The effective hole mass, elastic constant C11 and longitudinal speed of sound of crystals that contain silicon

For 15 crystals that contain silicon I calculated the effective hole mass, elastic constant C11 and longitudinal speed of sound with r2SCAN, using the unnamed code, and the following table sets out the results.

```
crystal     structure  hole mass (mₑ)  C11 (GPa)  longitudinal speed of sound (km/s)
Si7Ge5           P3m1           0.164      182.9                                 6.8
SiSnC2           P3m1           0.504      351.7                                 7.9
TiSiC2           P3m1           0.670      353.6                                 9.3
Si4GeSn          P3m1           0.171      158.0                                 6.4
Hf3Si3N8          P-6           3.112      238.2                                 6.0
La2Si3N4O3    P-42_1m           1.382      297.5                                 7.5
MgSiN2          I-42d           1.498      326.4                                10.2
Zn2SiSnP4         I-4           0.256      128.3                                 6.1
ZnGa2SiAs4      I-42m           0.185      120.0                                 5.3
LaNbSiGeO8      I-4m2           1.247      345.4                                 7.4
LaNbSi2O8       I-4m2           1.297      338.3                                 7.6
Mg4TiSiO8       F-43m           2.305      290.9                                 9.3
Mg4SiGeO8       F-43m           2.157      317.2                                 9.2
Si2SnC           P31m           0.274      224.5                                 6.9
SiSn3C4         P-43m           0.491      254.5                                 7.0
```

On the whole, crystals with a higher elastic constant C11 also have a higher longitudinal speed of sound, though the rule is not strict. Not every pair fits. For LaNbSiGeO8 and Mg4TiSiO8 the elastic constant C11 is 345.4 GPa and 290.9 GPa, the longitudinal speed of sound 7.4 km/s and 9.3 km/s, so LaNbSiGeO8 has the lower longitudinal speed of sound in spite of its higher elastic constant C11. Of the crystals in the table, TiSiC2 has the highest elastic constant C11 (353.6 GPa) and ZnGa2SiAs4 the lowest (120.0 GPa). I should add that calculations of this kind cannot show whether every crystal here can be made. Some exist only on paper.